Change in volume per atom and distance to the site's neighbours of point defects in crystals that contain oxygen

The change in volume per atom and distance to the site's neighbours of 11 point defects in crystals that contain oxygen follow. They were calculated with the unnamed code, using PBE+D3(BJ).

| crystal | crystal structure | defect | change in volume (%) | mean distance to neighbours (Å) |
|---|---|---|---|---|
| Sn2PbO3 | P2_1/m | Bi-doped, cell of 24 atoms | -2.0 | 2.265 |
| MgSnO2 | Cm | N-doped, cell of 32 atoms | -1.0 | 2.180 |
| CrO3 | Ama2 | V-doped, cell of 32 atoms | -0.6 | 1.730 |
| MgZnH4O4 | C2/m | Cu-doped, cell of 40 atoms | -0.4 | 2.133 |
| Te6Br2O11 | Cmcm | Al-doped, cell of 38 atoms | -0.2 | 1.786 |
| Zn3Pb5O8 | P4mm | Sb-doped, cell of 32 atoms | 0.1 | 2.116 |
| NbWO4 | P-6m2 | Bi-doped, +1.5% biaxial strain in the (0001) plane, cell of 24 atoms | 0.2 | 2.301 |
| V2O5 | Pmmn | 25% Sn | 1.2 | 2.010 |
| AsPO4 | Pnma | Ge-doped, cell of 48 atoms | 1.6 | 1.767 |
| SnO | Pmn2_1 | Cl-doped, cell of 32 atoms | 3.6 | 2.809 |
| Sr3Fe2Br2O5 | I4/mmm | Cd-doped, cell of 24 atoms | 4.0 | 2.176 |

The largest change in volume per atom belongs to Cd-doped Sr3Fe2Br2O5, at 4.0 %. The smallest change in volume per atom belongs to Bi-doped Sn2PbO3, at -2.0 %. In this table the change in volume per atom and the distance to the site's neighbours show no clear relation.